### Calculated isotopically pure lattice thermal conductivity at 300 K and volume per atom of crystals of space group I4_1/amd

This section reports isotopically pure lattice thermal conductivity at 300 K and volume per atom of 9 crystals of space group I4_1/amd, computed with PET-OMat-S in UPET 0.3.1.

```
crystal  lattice thermal conductivity at 300 K, single isotopes (W/(m K))  volume per atom (Å³)
LiAlO2                                                                 19                   8.0
LiGaO2                                                                  8                   9.0
HfSiO4                                                                 16                  11.0
Mg2NF                                                                  13                  11.3
TiO2                                                                    7                  11.7
ScVO4                                                                   3                  12.2
HfTiO4                                                                  2                  12.3
YVO4                                                                    7                  13.8
BiVO4                                                                   2                  14.9
```

The mean isotopically pure lattice thermal conductivity at 300 K is 4 W/(m K) over the 3 crystals that contain vanadium and 11 W/(m K) over all other entries. A larger volume per atom mostly goes with a lower isotopically pure lattice thermal conductivity at 300 K in this set. The tendency does not hold for YVO4 compared with ScVO4. With a larger volume per atom (13.8 Å³, against 12.2 Å³ for ScVO4), YVO4 has a higher isotopically pure lattice thermal conductivity at 300 K, 7 W/(m K) against 3 W/(m K).